The density of states near the Fermi level and work function of 6 films with (010) faces that contain gallium are given below. These values come from calculations with PBE in CP2K 2026.2. The geometries used here come from an earlier relaxation with PBEsol.

<table>
<tr><th>crystal</th><th>crystal structure</th><th>film</th><th>DOS within 0.2 eV of the Fermi level (states/eV per atom)</th><th>work function (eV)</th></tr>
<tr><td>Zr2GaBi(010)</td><td>Amm2</td><td>5.9 Å</td><td>1.08</td><td>3.84</td></tr>
<tr><td>La2Al2GaAs(010)</td><td>Imm2</td><td>8.7 Å</td><td>0.56</td><td>3.14</td></tr>
<tr><td>NaHfGa8(010)</td><td>C2/m</td><td>9.0 Å</td><td>0.38</td><td>3.83</td></tr>
<tr><td>AlGa(010)</td><td>Cm</td><td>8.9 Å</td><td>0.46</td><td>3.86</td></tr>
<tr><td>Ga2Fe3B10(010)</td><td>–</td><td>8 Å, Ga at the surface</td><td>0.21</td><td>4.53</td></tr>
<tr><td>Sc3Ga2In5N10(010)</td><td>–</td><td>8 Å, Ga at the surface</td><td>0.23</td><td>4.86</td></tr>
</table>

Of all the crystals, Zr2GaBi(010) has the highest density of states near the Fermi level, with 1.08 states/eV per atom. At the other end stands Ga2Fe3B10(010), with 0.21 states/eV per atom. Next we compare the density of states near the Fermi level with the work function. Crystals with a higher density of states near the Fermi level mostly have a smaller work function. An exception to the trend: Zr2GaBi(010) has a higher density of states near the Fermi level than La2Al2GaAs(010) (1.08 states/eV per atom against 0.56 states/eV per atom), but a larger work function (3.84 eV against 3.14 eV).